**Crystals of three elements and their Fermi velocity and density**

This table covers Fermi velocity and density for 9 crystals of three elements. The numbers come from calculations. They were run in SIESTA 5.4.2 with WC.

```
crystal  structure  mean Fermi velocity (×10⁵ m/s)  density (g/cm³)
Li2AlAg      F-43m                            10.1             4.04
MgGeSb2       P3m1                             3.2             4.37
Al2SbAs     P4/mmm                             6.4             4.89
Li2InAg      F-43m                            10.5             5.71
LiPd2Ge    Heusler                             7.2             8.89
LiPd2Sb    Heusler                             8.0             8.96
NiAg2Sn      F-43m                             7.6             9.88
TaNbC         P3m1                             3.4            11.50
WMoN2        P-3m1                             7.4            12.83
```

Among these crystals, WMoN2 has the highest density. Li2AlAg has the lowest one. Sort the crystals by Fermi velocity. The density then shows no clear order.